Values of density of states near the Fermi level and Fermi velocity for crystals of four elements

Calculated density of states near the Fermi level and Fermi velocity are given here for 7 crystals of four elements. The method is PBEsol+SOC, and the program is FLEUR. These calculations start from structures relaxed with PBEsol. No calculation enters the mean atomic mass. It is fixed by the composition.

| crystal | DOS within 0.2 eV of the Fermi level (states/eV per atom) | mean atomic mass (u) | mean Fermi velocity (×10⁵ m/s) |
|---|---|---|---|
| LuYMgOs | 0.603 | 120 | 4.295 |
| LuYCuOs | 0.542 | 129 | 5.362 |
| LuYAgOs | 0.530 | 140 | 5.622 |
| LuYAuOs | 0.514 | 163 | 6.047 |
| LiAlPtSn | 0.248 | 87 | 6.461 |
| LiMgPtSn | 0.269 | 86 | 9.297 |
| LiCdPtSn | 0.257 | 108 | 9.589 |

- Of the crystals in the table, LuYMgOs has the highest density of states near the Fermi level, at 0.603 states/eV per atom. The lowest density of states near the Fermi level belongs to LiAlPtSn, at 0.248 states/eV per atom.
- The table shows a tendency. As the Fermi velocity grows, the density of states near the Fermi level mostly falls.
- Compare LiMgPtSn with LiAlPtSn. The Fermi velocity of LiMgPtSn is higher: 9.297 ×10⁵ m/s against 6.461 ×10⁵ m/s. The density of states near the Fermi level of LiMgPtSn is higher: 0.269 states/eV per atom against 0.248 states/eV per atom.
- In the series LuYCuOs 0.542 states/eV per atom, LuYAgOs 0.530 states/eV per atom, LuYAuOs 0.514 states/eV per atom, one element moves down a group. The density of states near the Fermi level drops with every step.
- In the table, 3 crystals contain platinum. Their mean density of states near the Fermi level is 0.258 states/eV per atom, against 0.547 states/eV per atom for the rest.